Change in volume per atom, distance to the site's neighbours and substitution energy of point defects in crystals that contain niobium

The change in volume per atom, distance to the site's neighbours and substitution energy shown here were calculated for 15 point defects in crystals that contain niobium with VASP 6.6.1 at the rev-vdW-DF2 level.

<table>
<tr><th>crystal</th><th>crystal structure</th><th>defect</th><th>change in volume (%)</th><th>mean distance to neighbours (Å)</th><th>substitution energy (eV)</th></tr>
<tr><td>NbW2MoS8</td><td>Pmm2</td><td>Bi-doped, cell of 24 atoms</td><td>5.327</td><td>2.65</td><td>5.54</td></tr>
<tr><td>NbSnSe2S2</td><td>P3m1</td><td>Sb-doped, cell of 24 atoms</td><td>3.858</td><td>2.71</td><td>1.95</td></tr>
<tr><td>NbSeS</td><td>P-3m1</td><td>W-doped, cell of 24 atoms</td><td>−0.537</td><td>2.50</td><td>0.94</td></tr>
<tr><td>Nb2WMoSe8</td><td>Pmm2</td><td>Cl-doped, cell of 24 atoms</td><td>−0.478</td><td>2.57</td><td>−1.18</td></tr>
<tr><td>NbWTeS3</td><td>P3m1</td><td>Sb-doped, +0.8% biaxial strain in the (0001) plane, cell of 24 atoms</td><td>−0.071</td><td>2.83</td><td>1.09</td></tr>
<tr><td>NbMoSe4</td><td>P-6m2</td><td>S-doped, cell of 24 atoms</td><td>−0.750</td><td>2.45</td><td>−0.59</td></tr>
<tr><td>NbWTeSe3</td><td>P3m1</td><td>Sb-doped, −1% biaxial strain in the (0001) plane, cell of 24 atoms</td><td>−0.279</td><td>2.77</td><td>1.90</td></tr>
<tr><td>NbWMo2S8</td><td>Pmm2</td><td>As-doped, cell of 24 atoms</td><td>0.777</td><td>2.62</td><td>2.31</td></tr>
<tr><td>NbReW2S8</td><td>Pmm2</td><td>Ta-doped, cell of 24 atoms</td><td>1.277</td><td>2.45</td><td>−0.63</td></tr>
<tr><td>NbRhTe2Se2</td><td>Pm</td><td>S-doped, cell of 24 atoms</td><td>−0.504</td><td>2.43</td><td>−0.43</td></tr>
<tr><td>NbMoTeSe3</td><td>P3m1</td><td>Sc-doped, cell of 24 atoms</td><td>1.294</td><td>2.75</td><td>−0.72</td></tr>
<tr><td>NbMoSe3S</td><td>P3m1</td><td>Fe-doped, cell of 36 atoms</td><td>−1.208</td><td>2.45</td><td>2.11</td></tr>
<tr><td>NbWTe4</td><td>P-6m2</td><td>Sb-doped, cell of 24 atoms</td><td>4.707</td><td>3.02</td><td>2.49</td></tr>
<tr><td>NbSe2</td><td>P6_3/mmc</td><td>I-doped, cell of 24 atoms</td><td>2.757</td><td>2.85</td><td>−0.21</td></tr>
<tr><td>NbMoTe4</td><td>P-6m2</td><td>Al-doped, cell of 24 atoms</td><td>1.815</td><td>2.80</td><td>2.05</td></tr>
</table>

Most crystals with a larger change in volume per atom also have a larger distance to the site's neighbours, with some exceptions. Compare Bi-doped NbW2MoS8 and Sb-doped NbWTeS3. With 5.327 %, the change in volume per atom of Bi-doped NbW2MoS8 is larger than the −0.071 % of Sb-doped NbWTeS3, yet its distance to the site's neighbours, 2.65 Å, is smaller than 2.83 Å. The distance to the site's neighbours ranges from 2.43 Å for S-doped NbRhTe2Se2 to 3.02 Å for Sb-doped NbWTe4. The 6 crystals that contain tellurium have a mean distance to the site's neighbours of 2.77 Å, the others one of 2.58 Å.